Using rev-vdW-DF2 in Quantum ESPRESSO 7.5, we computed the maximum shift of a host atom, outward shift of the neighbours and defect formation energy of 11 point defects in crystals that contain tellurium. The table summarizes what came out.

| crystal | crystal structure | defect | max. shift of a host atom (Å) | mean outward shift of neighbours (Å) | defect formation energy (eV) |
|---|---|---|---|---|---|
| WMo3Te8 | P-6m2 | W-on-Mo antisite (site 2 of 2), cell of 36 atoms | 0.004 | 0.003 | 0.6 |
| TiMoTe2Se2 | P-6m2 | Ti vacancy, cell of 23 atoms | 0.039 | 0.023 | 2.1 |
| HfMoTeS3 | P3m1 | Te vacancy, cell of 23 atoms | 0.047 | -0.014 | 2.6 |
| NbMoTe2Se2 | P-6m2 | Nb vacancy, cell of 23 atoms | 0.095 | 0.062 | 4.3 |
| WMo3Te2Se6 | P3m1 | Te-on-Se antisite (site 3 of 6), cell of 36 atoms | 0.096 | 0.091 | 0.7 |
| Pt5TeSe8S | P3m1 | Pt vacancy (site 2 of 5), cell of 44 atoms | 0.157 | 0.070 | 2.4 |
| Ge2Bi2Te5 | P-3m1 | Te vacancy (next to 6 Ge), cell of 35 atoms | 0.159 | -0.060 | 2.3 |
| Ge2SbAsTe5 | P3m1 | Te vacancy (next to 3 Sb), cell of 35 atoms | 0.179 | -0.156 | 1.4 |
| WTe2 | P6_3/mmc | Te vacancy, +2.4% biaxial strain in the (0001) plane, cell of 23 atoms | 0.212 | -0.175 | 3.2 |
| Ge4SnTe4Se | R3m | Te vacancy (site 1 of 4), cell of 29 atoms | 0.473 | -0.193 | 2.5 |
| Sc2Ge2Te5 | P-3m1 | Te vacancy (next to 3 Ge and 3 Sc), cell of 35 atoms | 0.576 | -0.197 | 2.5 |

In most rows, a larger outward shift of the neighbours is paired with a smaller maximum shift of a host atom. Treat this as a tendency, not a rule. The Te-on-Se antisite in WMo3Te2Se6 and the W-on-Mo antisite in WMo3Te8 go against this tendency. The outward shift of the neighbours of the Te-on-Se antisite in WMo3Te2Se6 (0.091 Å) is larger than that of the W-on-Mo antisite in WMo3Te8 (0.003 Å), yet its maximum shift of a host atom (0.096 Å) is larger than the maximum shift of a host atom of the W-on-Mo antisite in WMo3Te8 (0.004 Å). Group the rows into the 4 crystals that contain germanium and the rest. The first group has a mean outward shift of the neighbours of -0.151 Å, the second a mean of 0.009 Å. The largest outward shift of the neighbours in the table belongs to the Te-on-Se antisite in WMo3Te2Se6, and the smallest outward shift of the neighbours belongs to the Te vacancy in Sc2Ge2Te5. The defects are neutral, and their energies are for atoms exchanged with the pure elements.